Calculated net spin moment per atom, density and volume per atom are given for 6 crystals of three elements. The calculations were done with LDA in VASP 6.6.1.

| crystal | structure | net moment per atom (μB) | density (g/cm³) | volume per atom (Å³) |
|---|---|---|---|---|
| SmGa2Pd2 | I4/mmm | 1.2 | 9.372 | 17.81 |
| ErNiSb | half-Heusler | 0.9 | 9.704 | 19.83 |
| SrMn2As2 | P-3m1 | 0.7 | 6.178 | 18.67 |
| V2InO4 | spinel | 0.6 | 5.894 | 11.30 |
| Mg2VO4 | spinel | 0.1 | 3.882 | 9.99 |
| RbMnF3 | cubic perovskite | 0.0 | 4.676 | 14.02 |

On the whole, the density is higher in crystals whose volume per atom is larger. The trend is not without exceptions. Against this tendency, the density of SrMn2As2 (6.178 g/cm³) is lower than that of SmGa2Pd2 (9.372 g/cm³), although SrMn2As2 has a larger volume per atom (18.67 Å³ against 17.81 Å³). The relation used here is simple. Density equals the mean atomic mass divided by the volume per atom. Masses in u and volumes in Å³ give g/cm³ after multiplication by 1.6605. The density ranges from 3.882 g/cm³ for Mg2VO4 to 9.704 g/cm³ for ErNiSb.

It is known that LDA usually gives slightly smaller volumes than measured. The densities are thus slightly too high.